Density and transverse speed of sound of crystals that contain niobium

The table lists the density and transverse speed of sound of 12 crystals that contain niobium. The values were calculated with CHGNet 0.3.0 in the chgnet package.

| crystal | density (g/cm³) | transverse speed of sound (km/s) |
|---|---|---|
| NbB2 (P6/mmm) | 6.73 | 2.7 |
| NbIn2SbO8 (P2) | 6.28 | 2.6 |
| NbIr3 (Cu3Au type) | 18.25 | 1.5 |
| SrNbO3 (cubic perovskite) | 5.56 | 3.1 |
| NbGaSe2O2 (Cmmm) | 5.77 | 2.1 |
| NbP (I4_1md) | 6.36 | 2.4 |
| NbVIn2O8 (P2) | 5.74 | 2.2 |
| Sr3HfNb2O9 (P4/mmm) | 6.14 | 2.9 |
| NbAs (I4_1md) | 7.80 | 2.0 |
| Ti2NbVO8 (Immm) | 4.57 | 3.6 |
| Mg2NbO3 (P-3m1) | 5.17 | 2.7 |
| Li2NbSbO6 (R-3) | 4.91 | 3.8 |

NbIr3 has the highest density in the table (18.25 g/cm³). The lowest belongs to Ti2NbVO8 (4.57 g/cm³). The density and the transverse speed of sound tend to move in opposite directions. A higher density usually goes with a lower transverse speed of sound. NbB2 goes against this tendency when set beside NbGaSe2O2. Its density is higher (6.73 g/cm³ against 5.77 g/cm³). Its transverse speed of sound is higher (2.7 km/s against 2.1 km/s). The table holds 8 crystals that contain oxygen. The mean density is 5.52 g/cm³ for these and 9.79 g/cm³ for the rest.